This brief covers 9 crystals of three elements. Their band gap and effective hole mass were calculated with PBEsol+U, run in VASP 6.6.1. All structures were relaxed with PBEsol before these calculations.

```
crystal   structure  band gap (eV)  hole mass (mₑ)
Cu2AuCl3     Cmc2_1          0.720           1.058
LiCuS      P4_2/mmc          1.083           0.333
Cu4I3Br       P-43m          1.713           0.417
Sc3NO3         R-3m          1.830           0.797
Zn7Se2S5      I-4m2          2.150           0.425
CdTiO3         Imma          2.356           1.689
TiZnO3         Imma          2.504           1.130
NaCrO2         C2/m          2.733           2.237
KCrO2          C2/m          2.870           2.689
```

As a tendency, a larger effective hole mass goes with a larger band gap. Compare Cu2AuCl3 with Cu4I3Br: the effective hole mass is 1.058 mₑ against 0.417 mₑ, so larger for Cu2AuCl3, while the band gap of Cu2AuCl3 is smaller, 0.720 eV against 1.713 eV. Averaged over the 3 crystals that contain copper, the band gap is 1.172 eV. The remaining crystals average 2.407 eV.